All 17 films with (100) faces in the table were run with optB86b-vdW in VASP 6.6.1, and the columns give density of states near the Fermi level and work function. For the structures themselves, a prior relaxation with PBEsol was used.

| crystal | crystal structure | film | DOS within 0.2 eV of the Fermi level (states/eV per atom) | work function (eV) |
|---|---|---|---|---|
| SiGe2C(100) | Pmn2_1 | 9.3 Å | 0.26 | 4.65 |
| CoNi2PtSi4(100) | P2_1/m | 7.7 Å | 0.45 | 5.22 |
| WMoSi4(100) | Cmmm | 9.0 Å | 0.46 | 4.47 |
| NbGa3(100) | I4/mmm | 9.4 Å | 0.48 | 4.61 |
| HfTiSi2(100) | – | 7 Å, Hf at the surface | 0.50 | 3.83 |
| Sn(100) | I4_1/amd | 11.7 Å | 0.52 | 4.14 |
| ZrTiSi2(100) | P2_1/m | 15.4 Å | 0.53 | 3.73 |
| HfMnAl2Ge2(100) | – | 8 Å, Hf at the surface | 0.53 | 3.70 |
| HfPtGe2(100) | Pmn2_1 | 7.6 Å | 0.56 | 4.54 |
| WMoSi2Ge2(100) | C2/m | 8.0 Å | 0.63 | 4.61 |
| LaAl3Cu(100) | – | 8 Å, Cu at the surface | 0.63 | 4.07 |
| InNi2AuPd2Sb2(100) | – | 7 Å, Au at the surface | 0.64 | 4.71 |
| W3Si4Ge2(100) | Fmm2 | 4.6 Å | 0.65 | 4.86 |
| ZrNiSi2(100) | Pmn2_1 | 5.8 Å | 0.65 | 4.29 |
| IrO2(100) | rutile | 9.0 Å | 0.72 | 6.47 |
| In2WMoAs2(100) | C2/m | 9.3 Å | 0.75 | 4.22 |
| ZrCo2Si2(100) | I4/mmm | 5.6 Å | 1.06 | 4.64 |

There's no obvious connection between work function and density of states near the Fermi level in these numbers.